The table below lists the ionisation energy and minimum direct gap of 7 sheets that contain selenium. All values were calculated with optB86b-vdW in VASP 6.6.1. The geometry of each crystal was fixed in advance by a relaxation with rev-vdW-DF2.

| crystal | form | ionisation energy (eV) | minimum direct gap (eV) |
|---|---|---|---|
| ZrSn2Se6 | 2 layers | 6.0 | 0.617 |
| GeSe | 2 layers | 4.7 | 1.000 |
| ZrSe2 | 2 layers | 5.7 | 1.057 |
| MoTeSe | single layer | 5.2 | 1.171 |
| WTeSe | single layer | 5.0 | 1.195 |
| Ge2SeS | 2 layers | 4.9 | 1.248 |
| PtSeS | single layer | 6.1 | 1.672 |

Of the crystals in the table, PtSeS has the largest minimum direct gap, 1.672 eV, and ZrSn2Se6 has the smallest, 0.617 eV. If we compare ionisation energy and minimum direct gap, no consistent pattern emerges in this set.